### A comparison of mean nearest-neighbour distance, ionisation energy and electron affinity across films with (010) faces

The following table gives calculated values of mean nearest-neighbour distance, ionisation energy and electron affinity for 6 films with (010) faces. All values were obtained with PBE in CP2K 2026.2.

```
crystal       crystal structure                    film  mean nearest-neighbour distance (Å)  ionisation energy (eV)  electron affinity (eV)
RbO(010)                   Immm                  11.9 Å                               2.1707                     2.4                     1.5
TaNO(010)                P2_1/c                  10.1 Å                               1.9777                     3.2                     2.5
ZnSnAsP(010)                 Cc                  12.3 Å                               2.4568                     5.0                     4.4
LiBC5(010)                 Amm2                   7.6 Å                               1.5016                     5.3                     4.6
Ta2O5(010)                 Cmmm                  13.1 Å                               1.9284                     5.6                     4.7
HfSnO4(010)                   –  10 Å, O at the surface                               2.0242                     7.1                     5.9
```

At the extremes of the table are HfSnO4(010), whose electron affinity of 5.9 eV is the largest electron affinity listed, and RbO(010), whose electron affinity of 1.5 eV is the smallest electron affinity. Sorting the table by ionisation energy or by electron affinity yields the same sequence of crystals.